Calculated maximum shift of a host atom and outward shift of the neighbours are tabulated for 6 point defects in crystals that contain niobium. Calculations were done with SevenNet-0 in SevenNet.

<table>
<tr><th>crystal</th><th>crystal structure</th><th>defect</th><th>max. shift of a host atom (Å)</th><th>mean outward shift of neighbours (Å)</th></tr>
<tr><td>TaNbO3</td><td>Cm</td><td>O vacancy (next to 1 Nb and 2 Ta), cell of 29 atoms</td><td>0.06</td><td>-0.015</td></tr>
<tr><td>NbWC2</td><td>P-6m2</td><td>W-on-Nb antisite, cell of 32 atoms</td><td>0.16</td><td>-0.034</td></tr>
<tr><td>NbVN2</td><td>Pmma</td><td>N vacancy (next to 2 Nb and 4 V), cell of 31 atoms</td><td>0.17</td><td>0.072</td></tr>
<tr><td>CaZrNb2O8</td><td>C2</td><td>O vacancy (site 3 of 4), cell of 23 atoms</td><td>0.29</td><td>0.264</td></tr>
<tr><td>TaNb3P4</td><td>Pmm2</td><td>Ta vacancy, cell of 31 atoms</td><td>0.05</td><td>-0.043</td></tr>
<tr><td>HfNb3Al2C2</td><td>P3m1</td><td>Nb-on-Hf antisite, cell of 32 atoms</td><td>0.10</td><td>-0.015</td></tr>
</table>

The O vacancy in CaZrNb2O8 has the largest outward shift of the neighbours in the table, at 0.264 Å. The Ta vacancy in TaNb3P4 has the smallest, at -0.043 Å. A larger outward shift of the neighbours mostly goes with a larger maximum shift of a host atom here. Compare the O vacancy in TaNbO3 (outward shift of the neighbours -0.015 Å, maximum shift of a host atom 0.06 Å) with the W-on-Nb antisite in NbWC2 (outward shift of the neighbours -0.034 Å, maximum shift of a host atom 0.16 Å). The O vacancy in TaNbO3 has the larger outward shift of the neighbours, yet the smaller maximum shift of a host atom.